# Volume per atom and density in crystals with the fluorite structure, calculated values

Below are 12 crystals with the fluorite structure. The columns give their volume per atom and density. These values come from PBE calculations in VASP. The mean atomic mass is not a calculated result. It follows from the formula.

| crystal | mean atomic mass (u) | volume per atom (Å³) | density (g/cm³) |
|---|---|---|---|
| SiO2 | 20 | 8.01 | 4.2 |
| LiO2 | 13 | 8.27 | 2.6 |
| CdH2 | 38 | 11.09 | 5.7 |
| TiBe2 | 22 | 14.10 | 2.6 |
| LiS2 | 24 | 16.29 | 2.4 |
| PdS2 | 57 | 17.74 | 5.3 |
| NaP2 | 28 | 19.66 | 2.4 |
| TlRu2 | 136 | 19.74 | 11.4 |
| LiSe2 | 55 | 19.82 | 4.6 |
| ScSi2 | 34 | 20.10 | 2.8 |
| WBi2 | 201 | 27.26 | 12.2 |
| ScTe2 | 100 | 30.37 | 5.5 |

The mean atomic mass mostly grows with the volume per atom. A few crystals may break this pattern. Compare ScSi2 with PdS2. The volume per atom is larger for ScSi2, at 20.10 Å³ against 17.74 Å³. The mean atomic mass of ScSi2, 34 u, is nevertheless lower than that of PdS2, 57 u.